Density of states at the Fermi level and Fermi velocity across crystals that contain molybdenum

This table covers 6 crystals that contain molybdenum. Their density of states at the Fermi level and Fermi velocity were calculated in FLEUR MaX-R8.1 at the LDA level. Before these calculations, the crystal structures were relaxed with PBEsol. Mean atomic mass is set by the formula alone and is not a calculated quantity.

```
crystal,structure,DOS at the Fermi level (states/eV per atom),mean atomic mass (u),mean Fermi velocity (×10⁵ m/s)
Ta2CdMo,Heusler,0.3,142.6,2.4
Ta2HgMo,Heusler,0.3,164.6,2.8
MoN,WC type,0.5,55.0,6.5
LiTa2Mo,Heusler,0.8,116.2,4.1
Ta2GaMo,Heusler,1.3,131.9,2.8
Ta2InMo,Heusler,1.5,143.2,2.4
```

No clear link between mean atomic mass and density of states at the Fermi level appears in these data. With almost equal mean atomic masses, 142.6 u for Ta2CdMo and 143.2 u for Ta2InMo, the two still differ clearly in density of states at the Fermi level: 0.3 states/eV per atom against 1.5 states/eV per atom.